I calculated the effective hole mass and formation energy of 9 crystals of space group C2 with LDA, using GPAW, and the values are collected below.

| crystal | hole mass (mₑ) | formation energy (eV/atom) |
|---|---|---|
| Si3SnO8 | 3.325 | −2.66 |
| Li2In2Se3S | 0.417 | −0.89 |
| BaSr2Zn3O6 | 2.202 | −2.36 |
| Ga2Cu2Se3S | 0.154 | −0.52 |
| SiGeSe2S2 | 0.512 | −0.43 |
| Al2Cu2Se3S | 0.368 | −0.70 |
| Al2Ga4As3P3 | 0.196 | −0.41 |
| ScInSi2O7 | 2.163 | −3.02 |
| Hf3Ge3N8 | 0.848 | −0.98 |

As a tendency, the crystals whose effective hole mass is larger have a lower formation energy. One exception is SiGeSe2S2: its effective hole mass is larger than that of Al2Cu2Se3S (0.512 mₑ against 0.368 mₑ), yet its formation energy is higher (−0.43 eV/atom against −0.70 eV/atom). Al2Ga4As3P3 has the highest formation energy in the table (−0.41 eV/atom), and ScInSi2O7 has the lowest formation energy (−3.02 eV/atom).

Some of these crystals exist only on paper, and calculations like these do not tell whether all of them can be made.